# Calculated elastic constant C44, elastic constant C11, density and Young's modulus of crystals that contain copper

The table lists elastic constant C44, elastic constant C11, density and Young's modulus for 9 crystals that contain copper, calculated with MACE-MPA-0 in MACE 0.3.16.

```
crystal      structure  C44 (GPa)  C11 (GPa)  density (g/cm³)  Young's modulus (GPa)
CoCu              R-3m         62        331              8.9                  201.4
Ga2CuSiN4        P-6m2         47        311              5.7                  155.3
Zr2FeCuO6           R3         42        263              5.4                  133.7
CoNi3Cu2Sn6      P-3m1         53        136              8.3                  100.8
MgCu4P2       P4_2/mnm         35        151              5.8                   90.1
Cu3HgC           Pm-3m         21        192             10.5                   87.7
BaCu2B2O6       I4/mcm          5        193              3.9                   58.9
CuAgBi2O4        P-6m2          9        105              7.5                   51.8
TlCuO2           P-4m2         25        147              8.5                   51.8
```

The highest elastic constant C11 belongs to CoCu (331 GPa), the lowest to CuAgBi2O4 (105 GPa). A higher Young's modulus tends to go with a higher elastic constant C11. Compare CoNi3Cu2Sn6 with BaCu2B2O6. With 100.8 GPa, CoNi3Cu2Sn6 has the higher Young's modulus (against 58.9 GPa), yet its elastic constant C11 of 136 GPa is lower than the 193 GPa of BaCu2B2O6.